For this exercise we computed the minimum direct gaps of 11 crystals that contain cadmium with PBE, using VASP 6.6.1, and collected the results in the following table. Before these calculations, all structures were relaxed with a different method, LDA. The mean atomic mass in the table is not a result of the calculations, since it follows directly from the chemical formula.

```
crystal             mean atomic mass (u)  minimum direct gap (eV)
MgZn3Cd2O6 (P3m1)                  45.10                      0.3
Cd3HgTe4 (P-43m)                  131.03                      0.4
Mg3Cd5Te6Se2 (R3m)                 97.41                      0.7
Cd4HgSeS4 (I-4m2)                  85.74                      0.7
Cd4SnSeS4 (I-4m2)                  77.56                      1.0
Cd4PbSeS4 (I-4m2)                  86.41                      1.2
MgZn3Cd2Se6 (P31m)                 76.59                      1.3
MgCd4SeS4 (I-4m2)                  68.12                      1.4
CdBiClO2 (Cmcm)                    77.77                      1.6
Cs2CdPbBr6 (Pmm2)                 106.49                      1.9
V2ZnCdO7 (C2)                      35.61                      2.4
```

Of all the crystals here, V2ZnCdO7 has the largest minimum direct gap (2.4 eV), while MgZn3Cd2O6 has the smallest (0.3 eV). A plot of the minimum direct gap against the mean atomic mass would show the points scattered without a clear trend.